This table covers band gaps for 16 crystals that contain chlorine. The numbers come from calculations. They were run in SIESTA 5.4.2 with BLYP. The crystal structures were relaxed beforehand with PBEsol. One column is not computed: the mean atomic mass. It is taken from the formula. Band gaps from BLYP are usually smaller than measured ones.

| crystal | structure | band gap (eV) | mean atomic mass (u) |
|---|---|---|---|
| CaH2CS3Cl | C2/m | 0.5 | 23.2 |
| Sc2Cl3F3 | P-6m2 | 2.1 | 31.7 |
| Na2MnCl4 | Pbam | 1.8 | 34.7 |
| Na5Br2Cl3 | C2/m | 4.8 | 38.1 |
| CaH2Se3CCl | C2/m | 0.0 | 40.8 |
| Y2Cl3F3 | P-6m2 | 4.1 | 42.6 |
| Na8Tl2Br2ClF7 | Pm | 0.6 | 46.0 |
| Na8Tl2Br2Cl3F5 | Pm | 1.4 | 47.7 |
| Y2PCl2F | Pmmm | 0.0 | 49.8 |
| Na8Tl2Br2Cl7F | Pm | 3.1 | 51.0 |
| Na4TlBrCl4 | R-3m | 3.5 | 51.8 |
| K2PtCl6 | Fm-3m | 1.7 | 54.0 |
| Y2PBrCl2 | Pmmm | 0.0 | 59.9 |
| Cs2NaSbCl6 | Fm-3m | 3.1 | 62.3 |
| Lu2Cl3F3 | P-6m2 | 4.3 | 64.2 |
| Y2PICl2 | Pmmm | 0.0 | 67.8 |

Group the crystals by whether they contain phosphorus. The 3 that do average 0.0 eV in band gap. The others average 2.4 eV. In this set, the band gap does not follow the mean atomic mass in any clear way.